**Table of electron affinity, ionisation energy and minimum direct gap for films with (110) faces**

This table holds calculated values for 7 films with (110) faces. It gives their electron affinity, ionisation energy and minimum direct gap. optB86b-vdW in VASP 6.6.1 was used. The crystal structures were relaxed beforehand with a different method, PBEsol.

| crystal | crystal structure | film | electron affinity (eV) | ionisation energy (eV) | minimum direct gap (eV) |
|---|---|---|---|---|---|
| LiAsSe2(110) | C2/m | 10.9 Å | 4.69 | 5.21 | 0.527 |
| GeSe2(110) | I-42d | 8.2 Å | 4.66 | 6.13 | 1.498 |
| GaN(110) | zinc blende | 15.9 Å | 4.40 | 5.97 | 1.569 |
| AlSb(110) | zinc blende | 13.1 Å | 4.33 | 4.97 | 1.231 |
| InP(110) | zinc blende | 12.5 Å | 4.24 | 5.30 | 1.060 |
| InCuTe2(110) | I-42d | 8.7 Å | 4.08 | 4.85 | 0.769 |
| BaTiS4(110) | C2/c | 12.7 Å | 3.62 | 4.94 | 1.341 |

The ionisation energy and the electron affinity tend to rise together. A higher ionisation energy mostly goes with a larger electron affinity. Compare GaN(110) and LiAsSe2(110). GaN(110) has a higher ionisation energy, 5.97 eV against 5.21 eV. Yet its electron affinity is smaller, 4.40 eV against 4.69 eV. The electron affinity ranges from 3.62 eV for BaTiS4(110) to 4.69 eV for LiAsSe2(110).